# Table of crystals that contain nitrogen with formation energy and elastic constant C33

Below are formation energy and elastic constant C33 for 10 crystals that contain nitrogen. All numbers come from our own revPBE calculations in SIESTA.

\begin{tabular}{lrr}
\hline
crystal & formation energy (eV/atom) & C33 (GPa) \\
\hline
TiMoN2 (P-3m1) & -1.0345 & 726.0 \\
AlMoN2 (P-3m1) & -0.7148 & 693.9 \\
WMoN2 (P3m1) & -0.2000 & 619.8 \\
RuMoN2 (P-3m1) & 0.0673 & 616.6 \\
ZrHfN2 (P4/mmm) & -1.7996 & 514.5 \\
Zr4HfN5 (I4/m) & -1.8235 & 501.1 \\
YSc2N3 (P-3m1) & -1.8813 & 369.9 \\
ZnSiN2 (P3m1) & -0.4639 & 342.1 \\
ScInN2 (R-3m) & -0.8182 & 330.0 \\
Al3P2N (P3m1) & -0.6132 & 217.4 \\
\hline
\end{tabular}

Among these crystals, TiMoN2 shows the highest elastic constant C33 (726.0 GPa), while Al3P2N shows the lowest (217.4 GPa). The elastic constant C33 and the formation energy vary here without any clear connection. Averaged over the 4 crystals that contain molybdenum, the elastic constant C33 is 664.1 GPa, against 379.2 GPa for the rest.